### Band gap, ionisation energy and mean nearest-neighbour distance results for films that contain oxygen

For 12 films that contain oxygen, the band gap, ionisation energy and mean nearest-neighbour distance were calculated at the PBE level in SIESTA. The results are tabulated below.

```json
[
  {"crystal": "SiO2(110)", "crystal structure": "–", "film": "12 Å, O at the surface", "band gap (eV)": 3.816, "ionisation energy (eV)": 8.029, "mean nearest-neighbour distance (Å)": 1.7405},
  {"crystal": "HfTiO4(100)", "crystal structure": "Pmn2_1", "film": "5.8 Å", "band gap (eV)": 4.031, "ionisation energy (eV)": 7.467, "mean nearest-neighbour distance (Å)": 1.8494},
  {"crystal": "ZrTiO4(010)", "crystal structure": "P2/c", "film": "11.0 Å", "band gap (eV)": 2.730, "ionisation energy (eV)": 5.575, "mean nearest-neighbour distance (Å)": 1.9255},
  {"crystal": "Ta2O5(010)", "crystal structure": "Cmmm", "film": "19.5 Å", "band gap (eV)": 0.882, "ionisation energy (eV)": 5.327, "mean nearest-neighbour distance (Å)": 1.9428},
  {"crystal": "LaInCu2O4(11-20)", "crystal structure": "–", "film": "8 Å, In at the surface", "band gap (eV)": 1.266, "ionisation energy (eV)": 5.061, "mean nearest-neighbour distance (Å)": 1.9445},
  {"crystal": "Hf2Ti2SO7(100)", "crystal structure": "–", "film": "8 Å, S at the surface", "band gap (eV)": 2.827, "ionisation energy (eV)": 7.227, "mean nearest-neighbour distance (Å)": 1.9514},
  {"crystal": "Li2PdO2(010)", "crystal structure": "Immm", "film": "5.7 Å", "band gap (eV)": 0.949, "ionisation energy (eV)": 4.196, "mean nearest-neighbour distance (Å)": 1.9587},
  {"crystal": "HfO2(100)", "crystal structure": "Pca2_1", "film": "5.3 Å", "band gap (eV)": 4.041, "ionisation energy (eV)": 7.079, "mean nearest-neighbour distance (Å)": 2.0029},
  {"crystal": "ZrHfO4(010)", "crystal structure": "Pmmn", "film": "7.2 Å", "band gap (eV)": 3.557, "ionisation energy (eV)": 5.891, "mean nearest-neighbour distance (Å)": 2.0243},
  {"crystal": "MgO(001)", "crystal structure": "rock salt", "film": "4.2 Å", "band gap (eV)": 3.566, "ionisation energy (eV)": 5.149, "mean nearest-neighbour distance (Å)": 2.1323},
  {"crystal": "Mg2CdO3(110)", "crystal structure": "I4/mmm", "film": "8.9 Å", "band gap (eV)": 1.399, "ionisation energy (eV)": 4.475, "mean nearest-neighbour distance (Å)": 2.1557},
  {"crystal": "Ba2LaTaO6(010)", "crystal structure": "C2/m", "film": "9.1 Å", "band gap (eV)": 2.271, "ionisation energy (eV)": 4.657, "mean nearest-neighbour distance (Å)": 2.1707}
]
```

The band gap was largest for HfO2(100) (4.041 eV) and smallest for Ta2O5(010) (0.882 eV). As a rule, where the band gap was larger, the ionisation energy was higher too.

Mg2CdO3(110) and Ta2O5(010) went against this trend. Mg2CdO3(110) had the larger band gap of the two (1.399 eV against 0.882 eV), yet its ionisation energy was lower: 4.475 eV against 5.327 eV. Averaged over the 4 crystals that contain hafnium, the band gap was 3.614 eV. For the rest it was 2.110 eV.